### Films that contain oxygen: net spin moment per atom and ionisation energy from calculation

The net spin moment per atom and ionisation energy shown for these 13 films that contain oxygen are calculated values, obtained with PBEsol in the unnamed code.

```
crystal          crystal structure                    film  net moment per atom (μB)  ionisation energy (eV)
CaFeSO(11-20)               P6_3mc                   9.3 Å                      1.00                     3.9
NiWO4(010)                    P2/c                  16.9 Å                      0.33                     7.2
TiNiO3(0001)                   R-3                   9.0 Å                      0.40                     6.9
TiCrO4(100)                 Pmn2_1                   5.8 Å                      0.33                     5.5
MgVO3(110)                    Cmcm                   4.7 Å                      0.20                     4.6
Zn2CuAs2O8(001)                P-1                  12.6 Å                      0.08                     7.2
CuWO4(001)                    P2/c                   5.0 Å                      0.17                     7.2
NiMoO4(110)                   Cmcm                   4.7 Å                      0.33                     6.4
HfVO4(001)                  P2_1/c                   5.1 Å                      0.17                     4.5
GdScO3(001)                   Pnma                   8.2 Å                      1.40                     5.8
Zn2CuGeO4(110)                   –  8 Å, Ge at the surface                      0.12                     5.2
Ca2Ti2MnO8(110)               C2/m                   5.2 Å                      0.23                     5.3
Ba2CuP2O8(001)                   –  13 Å, O at the surface                      0.08                     5.0
```

Among the 4 crystals that contain copper, the mean net spin moment per atom is 0.11 μB, compared with 0.49 μB among the others. Set against each other, the net spin moments per atom and ionisation energies of these crystals scatter without a clear pattern.